Calculated change in volume per atom and distance to the site's neighbours of point defects in crystals that contain nitrogen

This table brings together the change in volume per atom and distance to the site's neighbours of 6 point defects in crystals that contain nitrogen. The numbers come from calculations with r2SCAN in the unnamed plane-wave code.

```
crystal    crystal structure                      defect  change in volume (%)  mean distance to neighbours (Å)
MoN                 P6_3/mmc                     6.25% O                   0.3                           2.2292
Sc2AlN3               P4/mmm   C-doped, cell of 48 atoms                   0.6                           2.1861
Ti4AlN3             P6_3/mmc                    12.5% In                   0.6                           2.9282
Sc3AlInN5                 Cm   C-doped, cell of 30 atoms                   0.9                           2.2641
Li5NCl2                 R-3m  Si-doped, cell of 32 atoms                  10.1                           2.4036
Y2C3N6                  C2/m                    16.7% As                  25.8                           1.7851
```

We see no clear connection between the change in volume per atom and the distance to the site's neighbours across these crystals.